The 10 point defects in crystals that contain selenium considered here were each calculated with PET-OMat-S, using UPET, and their substitution energy, change in volume per atom and distance to the site's neighbours are collected in the table.

| crystal | crystal structure | defect | substitution energy (eV) | change in volume (%) | mean distance to neighbours (Å) |
|---|---|---|---|---|---|
| Cd5Te2SeS2 | R3m | I-doped, cell of 30 atoms | 0.33 | 3.373 | 3.127 |
| Cd4Se3S | P-43m | Cl-doped, cell of 32 atoms | -0.36 | 1.560 | 2.887 |
| GaCuSe2 | I-42d | Mg-doped, −1.6% biaxial strain in the (001) plane, cell of 32 atoms | -0.97 | 1.468 | 2.544 |
| ScSe | I4/mmm | Br-doped, −1.6% biaxial strain in the (001) plane, cell of 32 atoms | 1.46 | 0.504 | 2.911 |
| Mg2SeS | P-4m2 | P-doped, cell of 32 atoms | 2.54 | 0.213 | 2.454 |
| YSe | I4/mmm | P-doped, −2.4% biaxial strain in the (001) plane, cell of 32 atoms | -0.32 | -0.061 | 2.701 |
| Ga2TeSe2 | I4_1md | Sb-doped, cell of 30 atoms | 1.21 | -0.163 | 2.659 |
| MgZnSe2 | P3m1 | Cu-doped, cell of 36 atoms | 1.29 | -0.545 | 2.471 |
| KPt2Se3 | R-3m | Cu-doped, cell of 24 atoms | 1.64 | -0.570 | 2.538 |
| Mg2Cd2Te3Se | Amm2 | P-doped, cell of 32 atoms | 1.65 | -0.647 | 2.518 |

A positive relation between distance to the site's neighbours and change in volume per atom is apparent. Crystals whose distance to the site's neighbours is larger generally have a larger change in volume per atom, though not in every case. One departure from the trend concerns Cu-doped KPt2Se3 and P-doped Mg2SeS. With 2.538 Å against 2.454 Å, Cu-doped KPt2Se3 has the larger distance to the site's neighbours, but its change in volume per atom (-0.570 %) is smaller than that of P-doped Mg2SeS (0.213 %). Averaged over the 3 crystals that contain sulfur, the change in volume per atom is 1.715 %. The remaining crystals average -0.002 %. All defects are taken as neutral. Their energies are given for atoms exchanged with the pure elements.